Crystals of three elements: band gaps

Values of band gaps for 7 crystals of three elements are given below. They were computed with GPAW using SCAN. The calculations use structures previously relaxed with r2SCAN+rVV10. Mean atomic mass is derived from the formula, not from the calculations.

```
crystal          band gap (eV)  mean atomic mass (u)
CdPbSe2 (P4mm)             0.0                 119.4
Ge2PbC (P3m1)              0.0                  91.1
MgSn5Se6 (P4mm)            0.2                  91.0
MgSn5O6 (P4mm)             0.5                  59.5
HgGeS (P3m1)               0.8                 101.8
Si3SnO6 (R3)               1.8                  29.9
AlB2N3 (C2/m)              3.5                  15.1
```

A higher mean atomic mass mostly goes with a smaller band gap. HgGeS departs from the tendency relative to MgSn5Se6: mean atomic mass 101.8 u against 91.0 u, band gap 0.8 eV against 0.2 eV. Its band gap is thus larger although its mean atomic mass is higher.